The table holds 9 crystals that contain zinc with their mean nearest-neighbour distance and formation energy, all calculated with PBEsol using VASP 6.6.1.

| crystal | structure | mean nearest-neighbour distance (Å) | formation energy (eV/atom) |
|---|---|---|---|
| Ba2ZnBi2 | Ibam | 3.04 | -0.779 |
| ZnAg | R-3m | 2.75 | -0.042 |
| Zn3Hg3Te5Se | P3m1 | 2.66 | -0.252 |
| Zn2Ga3InTe8 | C2 | 2.65 | -0.322 |
| Zn2Pb2Te3S | Pm | 2.64 | -0.342 |
| Th2ZnN3 | Immm | 2.21 | -1.326 |
| Zn2SnO3 | I-4m2 | 2.04 | -1.246 |
| Zn2Te3O8 | C2/c | 1.94 | -1.258 |
| Zn3Al2Si3N8 | Pm | 1.81 | -0.962 |

- The formation energy and the mean nearest-neighbour distance tend to rise together in this table, although a few rows break the pattern.
- I note Zn3Al2Si3N8 as an exception. Against Th2ZnN3, it has the higher formation energy (-0.962 eV/atom against -1.326 eV/atom), while its mean nearest-neighbour distance is smaller (1.81 Å against 2.21 Å).
- I get the smallest mean nearest-neighbour distance for Zn3Al2Si3N8 (1.81 Å) and the largest mean nearest-neighbour distance for Ba2ZnBi2 (3.04 Å).

I should keep in mind that some of these crystals are only hypothetical. The calculations say nothing about whether they can be made.